Results for crystals of space group Imm2: transverse speed of sound, volume per atom and maximum zone-centre phonon frequency without LO shift

Calculated values of transverse speed of sound, volume per atom and maximum zone-centre phonon frequency without LO shift for 15 crystals of space group Imm2 are given below. All runs used PET-OMat-S in UPET.

```
crystal,transverse speed of sound (km/s),volume per atom (Å³),"max. phonon at Γ, no LO shift (cm⁻¹)"
TaNbMo2P4,3.986,15.24,429.5
ZrHf2Ti2N5,3.898,11.02,547.6
AlWN2,3.647,9.64,670.6
AlGa2In2P5,3.143,22.97,426.2
SiGe8C,3.141,20.80,474.8
GeSn5C4,3.092,18.53,586.5
CoCuRu,2.865,12.13,258.1
CoNiPtSi6,2.591,14.03,402.1
Al2InSbAs2,2.529,27.50,340.7
GaIn2SbN2,2.344,19.51,516.8
Mg4CdSe4S,2.141,26.75,336.7
Zn3Te2Se,2.039,27.50,197.4
ZnCd2Te2Se,1.755,31.78,176.1
PtGe2Te2Se,1.571,26.12,245.8
Hg5TeSe2S2,1.364,30.39,225.0
```

In most cases, a crystal with a higher maximum zone-centre phonon frequency without LO shift also showed a higher transverse speed of sound. GeSn5C4 and TaNbMo2P4 were one exception. Although GeSn5C4 had the higher maximum zone-centre phonon frequency without LO shift (586.5 cm⁻¹, against 429.5 cm⁻¹ for TaNbMo2P4), its transverse speed of sound of 3.092 km/s was lower than the 3.986 km/s of TaNbMo2P4. Another exception was found for GaIn2SbN2 and AlGa2In2P5. GaIn2SbN2 showed a higher maximum zone-centre phonon frequency without LO shift than AlGa2In2P5, 516.8 cm⁻¹ against 426.2 cm⁻¹, while its transverse speed of sound was lower, 2.344 km/s against 3.143 km/s. At the top of the range for maximum zone-centre phonon frequency without LO shift stood AlWN2 with 670.6 cm⁻¹, and at the bottom stood ZnCd2Te2Se with 176.1 cm⁻¹. Mean maximum zone-centre phonon frequency without LO shift: 211.1 cm⁻¹ for the 4 crystals that contain tellurium, 453.6 cm⁻¹ for the others.